Density, effective electron mass and effective hole mass of crystals that contain arsenic

For 6 crystals that contain arsenic, density, effective electron mass and effective hole mass were calculated with rev-vdW-DF2, using CP2K. The results are collected below.

| crystal | density (g/cm³) | electron mass (mₑ) | hole mass (mₑ) |
|---|---|---|---|
| Mg2SiSnAs4 (I-4) | 3.89 | 0.073 | 0.182 |
| SrCaAsI (Pmm2) | 3.08 | 0.250 | 0.859 |
| ZnCdAsPS6 (P1) | 3.64 | 0.263 | 0.882 |
| Li4Mg4AsP3 (P-43m) | 2.20 | 0.298 | 0.355 |
| Li4Mg4As3P (P-43m) | 2.72 | 0.299 | 0.302 |
| Al7Sb3As4 (R3m) | 3.85 | 0.093 | 0.255 |

At 3.89 g/cm³, the density of Mg2SiSnAs4 is the highest in the table. At 2.20 g/cm³, that of Li4Mg4AsP3 is the lowest. Most crystals with a larger effective electron mass have a lower density, with some exceptions. The trend does not always hold. ZnCdAsPS6 has a larger effective electron mass than SrCaAsI (0.263 mₑ against 0.250 mₑ), yet its density is higher: 3.64 g/cm³ compared with 3.08 g/cm³. Splitting the table by whether the crystals contain phosphorus gives a mean density of 2.85 g/cm³ for those 3 and 3.61 g/cm³ for the others.